We report the formation energy and volume per atom of 11 crystals of four elements, calculated at the PBE level with GPAW. Mean atomic mass is derived from composition, not from the calculations. In general, PBE gives volumes slightly above measured values and densities slightly below them.

| crystal | structure | mean atomic mass (u) | formation energy (eV/atom) | volume per atom (Å³) |
|---|---|---|---|---|
| CsSnPbI5 | Fmmm | 136.66 | −0.95 | 44.496 |
| Cs4HCl2F | Cmmm | 77.82 | −1.64 | 34.553 |
| AlIn2BiP2 | P3m1 | 87.92 | −0.15 | 28.191 |
| La3ScCo4Te4 | P-43m | 100.65 | −0.69 | 22.337 |
| AlGaAg2S4 | Ama2 | 55.09 | −0.55 | 22.249 |
| BaCaZr2O6 | P4/mmm | 45.59 | −3.21 | 14.557 |
| V4GeSn3H4 | P-6m2 | 53.05 | 0.00 | 12.342 |
| Hf2GeSnO8 | Immm | 56.36 | −2.49 | 12.022 |
| MnFeNi9Pd | P4mm | 62.12 | −0.06 | 11.556 |
| YSc3Al2N6 | Cm | 30.15 | −1.47 | 11.449 |
| ScGaInN3 | P3m1 | 45.25 | −0.49 | 11.403 |

In general, volume per atom and mean atomic mass rise together in this set. An exception is BaCaZr2O6, whose volume per atom of 14.557 Å³ exceeds that of MnFeNi9Pd (11.556 Å³), yet whose mean atomic mass (45.59 u) is lower than that of MnFeNi9Pd (62.12 u).